For 13 crystals that contain nitrogen, the band gaps were calculated at the LDA level in CP2K 2026.2. The results are tabulated below. The geometries used were taken from prior relaxations with r2SCAN. Unlike the other columns, the mean atomic mass came directly from the composition.

```
crystal       structure  mean atomic mass (u)  band gap (eV)
AlIn5N6            P2/m                 57.09          0.261
Ti4Mo2CN          P-3m1                 51.17          0.000
Al3In5N8           C2/m                 47.94          1.046
ZnMoN2             P3m1                 47.34          0.000
Ga3As2N5          I-4m2                 42.90          0.000
InAlN2           Pna2_1                 42.45          1.659
Sc2InN3            Immm                 41.13          1.024
AlGa5N6              R3                 38.30          2.242
Y3Sc2BN6           P2/m                 37.62          0.214
ScAl2Ga2InN6         Cm                 36.44          2.013
YSc8Ga2InN12       C2/m                 36.29          0.332
Si5GeN8              Pm                 23.22          3.984
AlB5N6               R3                 13.76          5.166
```

In most cases, the crystals with the higher mean atomic mass showed the smaller band gap. Against the tendency, Al3In5N8 shows a higher mean atomic mass than Y3Sc2BN6 (47.94 u vs. 37.62 u), while its band gap is larger (1.046 eV vs. 0.214 eV). Band gaps from LDA tended to fall short of measured gaps.